The table lists the mean nearest-neighbour distance, maximum atomic spin moment and density of 9 crystals that contain manganese, calculated with PBEsol in the unnamed plane-wave code. Unlike the other columns, the mean atomic mass is taken from the formula.

```
crystal             mean atomic mass (u)  mean nearest-neighbour distance (Å)  max. spin moment of an atom (μB)  density (g/cm³)
YMn6Sn6 (P6/mmm)                   86.98                                2.725                               2.2              8.5
ZrMn6Sn6 (P6/mmm)                  87.16                                2.702                               2.3              8.7
Mn2CoRuGe2 (P-6m2)                 69.19                                2.428                               2.5              9.2
LaYMn2O6 (P-3m1)                   43.37                                1.989                               3.1              5.5
MnPtSe2 (Pmma)                    101.99                                2.550                               3.2              9.6
Mn3Ni2Si (Fd-3m)                   51.71                                2.371                               3.2              7.1
Mn2Fe2Ni7Pt5 (P2)                 100.49                                2.533                               3.3             13.5
MnNi3O4 (P2/m)                     36.88                                2.075                               3.7              6.7
MnIn2O4 (spinel)                   49.80                                2.098                               3.9              6.3
```

At 2.725 Å, the mean nearest-neighbour distance of YMn6Sn6 is the largest in the table. At 1.989 Å, that of LaYMn2O6 is the smallest. Where the mean nearest-neighbour distance is larger, the mean atomic mass is usually higher too. Not all crystals follow this. YMn6Sn6 has a larger mean nearest-neighbour distance than MnPtSe2 (2.725 Å against 2.550 Å) but a lower mean atomic mass (86.98 u against 101.99 u).